The table below lists the change in volume per atom and maximum atomic spin moment of 13 point defects in crystals that contain zinc, and every value in it was calculated with PBEsol in VASP.

```
crystal     crystal structure                      defect  change in volume (%)  max. spin moment of an atom (μB)
Zn2Co3                   P3m1                    16.7% Al                  4.20                             1.616
MgZn2O3                    R3  Cu-doped, cell of 24 atoms                 -0.22                             0.590
MgZn2CdO4                  Pm                     6.25% N                  0.16                             0.418
Mg3ZnO4                  C2/m  Cu-doped, cell of 32 atoms                 -0.27                             0.592
ZnO                  wurtzite  Ag-doped, cell of 36 atoms                  1.42                             0.253
Mg3ZnSn2O8               R-3m  Al-doped, cell of 28 atoms                 -3.18                             0.111
MnZn                CsCl type                      25% Ga                 -0.82                             2.584
Mg6ZnO7                  C2/m  Sb-doped, cell of 42 atoms                  4.41                             0.157
ZnTe                 wurtzite  Mn-doped, cell of 36 atoms                  0.41                             4.116
Ba2ZnGe2O7            P-42_1m  Ga-doped, cell of 24 atoms                  0.30                             0.156
Mg2Zn3O5                 Imm2  Ni-doped, cell of 30 atoms                 -0.30                             1.529
Zn4SeS3                 P-43m  Ga-doped, cell of 32 atoms                  1.31                             0.232
MgZnO2                   R-3m  Au-doped, cell of 28 atoms                  3.54                             0.484
```

The maximum atomic spin moment and the change in volume per atom do not seem to follow each other in any clear way for the crystals listed. Of all the crystals listed, Sb-doped Mg6ZnO7 has the largest change in volume per atom (4.41 %) and Al-doped Mg3ZnSn2O8 the smallest (-3.18 %).